## Table of formation energy, density and volume per atom for crystals of space group Cm

The following formation energy, density and volume per atom of 10 crystals of space group Cm were calculated with CP2K 2026.2 at the LDA level.

```
crystal,formation energy (eV/atom),density (g/cm³),volume per atom (Å³)
Cu2GeS3,-0.40,4.63,17.69
Al6AsP5,-0.61,2.66,20.37
Al3Ga2As2P3,-0.50,3.69,20.83
Al2Ga4SbAs2P3,-0.37,4.42,21.84
In3Ag3TeSe5,-0.30,7.50,21.98
Ge2SnSe3,-0.26,6.01,23.07
SiGe2Sn,0.07,5.12,23.68
AlGa2In3As6,-0.27,5.35,24.84
GaIn5As3P3,-0.23,5.26,25.30
Ge2Sb4Te7Se,-0.10,6.55,29.03
```

Where the volume per atom is larger, the density is mostly higher too. The tendency does not hold for GaIn5As3P3 and In3Ag3TeSe5. With a larger volume per atom (25.30 Å³ against 21.98 Å³), GaIn5As3P3 still has a lower density (5.26 g/cm³ against 7.50 g/cm³). The density follows from two quantities: mean atomic mass in u and volume per atom in Å³. Their ratio, multiplied by 1.6605, is the density in g/cm³. Averaged over the 3 crystals that contain selenium, the density is 6.69 g/cm³, compared with 4.45 g/cm³ for the rest. The density ranges from 2.66 g/cm³ for Al6AsP5 to 7.50 g/cm³ for In3Ag3TeSe5. Al2Ga4SbAs2P3 and In3Ag3TeSe5 have nearly the same volume per atom (21.84 Å³ and 21.98 Å³) but clearly different densities (4.42 g/cm³ and 7.50 g/cm³). Whether all of these crystals can be made is beyond what such calculations show. A few exist only as computed structures.